**Calculated distance to the site's neighbours and maximum gap near the Fermi level of point defects in crystals that contain germanium**

The table lists the distance to the site's neighbours and maximum gap near the Fermi level of 18 point defects in crystals that contain germanium, calculated with PBE in VASP.

| crystal | crystal structure | defect | mean distance to neighbours (Å) | max. gap near the Fermi level (eV) |
|---|---|---|---|---|
| Si2GeN4 | Pm | Sn-doped, cell of 28 atoms | 2.000 | 2.93 |
| Si3GeO8 | Cmmm | In-doped, cell of 24 atoms | 2.075 | 2.84 |
| SiGeO4 | P2_1/c | Ga-doped, cell of 36 atoms | 1.960 | 2.52 |
| GeC7 | P-43m | Sn-doped, cell of 64 atoms | 1.934 | 2.24 |
| Si2GeO6 | C2 | 4.17% H | 1.845 | 2.07 |
| SiGeSnN4 | Pm | Ga-doped, cell of 28 atoms | 1.895 | 1.85 |
| ZnGeO3 | R-3 | 25% B | 2.104 | 1.83 |
| Si3Ge3N8 | Pm | 12.5% C | 1.836 | 1.63 |
| Si2GeSn3N8 | Pm | Nb-doped, cell of 28 atoms | 1.988 | 1.40 |
| MgGeN2 | R-3m | Sb-doped, cell of 28 atoms | 2.311 | 1.14 |
| GeC | zinc blende | P-doped, cell of 32 atoms | 2.287 | 1.05 |
| HfTiGe2O8 | I-4m2 | Sb-doped, cell of 24 atoms | 2.002 | 0.98 |
| ZnIn2GeO6 | R-3 | Bi-doped, cell of 40 atoms | 2.203 | 0.96 |
| Ti2Pt2SiGe | P-4m2 | As-doped, cell of 24 atoms | 2.609 | 0.85 |
| TiPtGe | half-Heusler | Co-doped, cell of 24 atoms | 2.468 | 0.84 |
| Sc2GeTe4 | I-4m2 | Pb-doped, cell of 35 atoms | 3.181 | 0.43 |
| Si2Ge | Cm | As-doped, cell of 36 atoms | 2.456 | 0.27 |
| Si11Ge | P3m1 | B-doped, cell of 48 atoms | 2.106 | 0.26 |

- Most crystals with a larger maximum gap near the Fermi level show a smaller distance to the site's neighbours, although the pattern is not strict.
- The tendency does not hold for Sn-doped Si2GeN4 and Si3Ge3N8 with 12.5% C. With 2.93 eV against 1.63 eV, Sn-doped Si2GeN4 leads in maximum gap near the Fermi level, while its distance to the site's neighbours of 2.000 Å is larger than the 1.836 Å of Si3Ge3N8 with 12.5% C.
- The distance to the site's neighbours ranges from 1.836 Å for Si3Ge3N8 with 12.5% C to 3.181 Å for Pb-doped Sc2GeTe4.